## Surface energy, ionisation energy, electron affinity and band gap for a set of films that contain chlorine

The table below lists the surface energy, ionisation energy, electron affinity and band gap of 9 films that contain chlorine, all calculated with PBE in GPAW.

| crystal | crystal structure | film | surface energy (J/m²) | ionisation energy (eV) | electron affinity (eV) | band gap (eV) |
|---|---|---|---|---|---|---|
| Ag3BrCl2(100) | Immm | 8.0 Å | 0.2 | 5.78 | 4.62 | 1.16 |
| Cs2SnCl6(100) | Fm-3m | 15.2 Å | 0.1 | 7.17 | 4.52 | 2.64 |
| AgCl(001) | rock salt | 11.2 Å | 0.1 | 5.61 | 4.50 | 1.11 |
| Cu2ICl(010) | Pmc2_1 | 21.0 Å | 0.0 | 4.76 | 3.95 | 0.82 |
| Na2MnCl4(010) | Pbam | 18.1 Å | 0.2 | 5.41 | 3.34 | 2.07 |
| SrPbCl4(11-20) | R-3m | 7.5 Å | 0.2 | 6.27 | 2.80 | 3.47 |
| NaCuCl2(11-20) | P3m1 | 4.1 Å | 0.2 | 4.00 | 2.30 | 1.70 |
| KClO4(001) | Pnma | 7.4 Å | 0.1 | 7.42 | 1.87 | 5.56 |
| SrClF(100) | P4/nmm | 10.4 Å | 0.4 | 6.59 | 1.44 | 5.15 |

KClO4(001) has the largest band gap in the table, 5.56 eV, and Cu2ICl(010) the smallest band gap, 0.82 eV. Where the band gap is larger, the ionisation energy is mostly higher too.

An exception to the tendency is found in Na2MnCl4(010) and Ag3BrCl2(100), where the band gap is larger for Na2MnCl4(010) (2.07 eV versus 1.16 eV) while the ionisation energy of Na2MnCl4(010) is lower (5.41 eV versus 5.78 eV). Another counterexample is provided by NaCuCl2(11-20) and AgCl(001). With 1.70 eV, NaCuCl2(11-20) has a larger band gap than AgCl(001), which has 1.11 eV, but the ionisation energy of NaCuCl2(11-20), 4.00 eV, is lower than that of AgCl(001), 5.61 eV.